# Minimum direct gaps of crystals with the wurtzite structure

Using GPAW with HSE06@PBE, we obtained the minimum direct gaps of 13 crystals with the wurtzite structure, listed below. Structural relaxation was done separately, with r2SCAN. Unlike the other columns, the mean atomic mass follows from the composition.

| crystal | minimum direct gap (eV) | mean atomic mass (u) |
|---|---|---|
| ZnTe | 2.1 | 96 |
| MgTe | 3.2 | 76 |
| SiSn | 0.7 | 73 |
| InP | 1.3 | 73 |
| GaAs | 1.2 | 72 |
| LiI | 5.3 | 67 |
| MgSe | 3.5 | 52 |
| ZnO | 2.6 | 41 |
| AlP | 3.2 | 29 |
| BP | 3.6 | 21 |
| BeS | 6.2 | 21 |
| AlN | 5.6 | 20 |
| BN | 10.0 | 12 |

The minimum direct gap is largest for BN (10.0 eV) and smallest for SiSn (0.7 eV). Crystals with a higher mean atomic mass tend to have a smaller minimum direct gap.

MgTe and GaAs go against this trend: MgTe has the higher mean atomic mass of the two (76 u against 72 u), yet its minimum direct gap is larger (3.2 eV against 1.2 eV). LiI and AlP do not follow the tendency either, since LiI has the higher mean atomic mass (67 u vs. 29 u) while its minimum direct gap is larger than that of AlP (5.3 eV vs. 3.2 eV).